The table below lists the mean nearest-neighbour distance and maximum zone-centre phonon frequency without LO shift of 9 crystals of space group I-4, all calculated at the r2SCAN level with VASP.

| crystal | mean nearest-neighbour distance (Å) | max. phonon at Γ, no LO shift (cm⁻¹) |
|---|---|---|
| BPO4 | 1.474 | 1129.33 |
| BeSO4 | 1.492 | 1107.03 |
| BeTeO4 | 1.657 | 851.35 |
| TlCu2BSe4 | 2.252 | 511.95 |
| Mg2VGaP4 | 2.347 | 419.55 |
| Si9Ge | 2.359 | 511.48 |
| Si9Sn | 2.377 | 504.44 |
| GaInAg2S4 | 2.379 | 342.38 |
| InCdAgSiSe4 | 2.636 | 217.19 |

There is a general tendency for the mean nearest-neighbour distance to be smaller in those crystals whose maximum zone-centre phonon frequency without LO shift is higher. Compare Si9Ge with Mg2VGaP4: the maximum zone-centre phonon frequency without LO shift is higher for Si9Ge (511.48 cm⁻¹, against 419.55 cm⁻¹), whereas the mean nearest-neighbour distance is larger (2.359 Å, against 2.347 Å).